## Computed density and mean nearest-neighbour distance for a set of crystals that contain tantalum

The following table collects density and mean nearest-neighbour distance for 21 crystals that contain tantalum. These are calculated values, obtained with PBE using VASP 6.6.1. The mean atomic mass follows from the formula alone, so it is not among the calculated results.

| crystal | structure | mean atomic mass (u) | density (g/cm³) | mean nearest-neighbour distance (Å) |
|---|---|---|---|---|
| Ta2VN3 | Pmn2_1 | 75.81 | 12.271 | 2.1612 |
| HfTaNbN3 | P3m1 | 82.39 | 12.267 | 2.2159 |
| TiTaCuRu | P4mm | 98.36 | 10.844 | 2.6608 |
| Sr3Ta2SnO9 | P4/mmm | 59.16 | 7.134 | 2.2037 |
| TaWMo2As4 | Pmm2 | 107.05 | 10.632 | 2.5735 |
| HfTa3Si8 | Amm2 | 78.83 | 8.487 | 2.5360 |
| TaNbP2 | Pmmn | 83.95 | 8.601 | 2.5232 |
| Ta4VC5 | I4/mmm | 83.48 | 12.740 | 2.1702 |
| TiTaNb5N7 | I4mm | 56.53 | 8.821 | 2.1678 |
| Ta2Si | CdI2 type | 129.99 | 12.189 | 2.5694 |
| HfTaWC3 | I4mm | 96.55 | 14.153 | 2.2295 |
| HfTaAl2 | P3m1 | 103.35 | 9.292 | 2.8695 |
| Ta3NbC4 | Cmmm | 85.47 | 12.628 | 2.2330 |
| TaW2Si5Ge | Cm | 84.63 | 9.824 | 2.6444 |
| KNa3Ta2Nb2O12 | P-4m2 | 42.39 | 5.535 | 2.1364 |
| Ta2MoSi6 | Immm | 69.60 | 8.037 | 2.6534 |
| Ta8Co3Ni | P422 | 140.26 | 14.928 | 2.5636 |
| TiTa | Cmmm | 114.41 | 10.753 | 2.8412 |
| Ba2TiTaO6 | Fm-3m | 59.95 | 7.342 | 2.2043 |
| TaAlCoRu | P4mm | 91.98 | 10.859 | 2.6151 |
| Ta2CrRuN4 | P3m1 | 71.37 | 9.711 | 1.9430 |

Of all the crystals listed, HfTaAl2 has the largest mean nearest-neighbour distance, at 2.8695 Å. The smallest mean nearest-neighbour distance belongs to Ta2CrRuN4, at 1.9430 Å. If we compare the mean atomic mass with the mean nearest-neighbour distance, we see a general tendency for a higher mean atomic mass to come with a larger mean nearest-neighbour distance. The tendency is not without exceptions. Compare HfTaWC3 with Ta2MoSi6: the mean atomic mass of HfTaWC3, 96.55 u, is higher than the 69.60 u of Ta2MoSi6, and yet the mean nearest-neighbour distance of HfTaWC3, 2.2295 Å, is smaller than that of Ta2MoSi6, 2.6534 Å.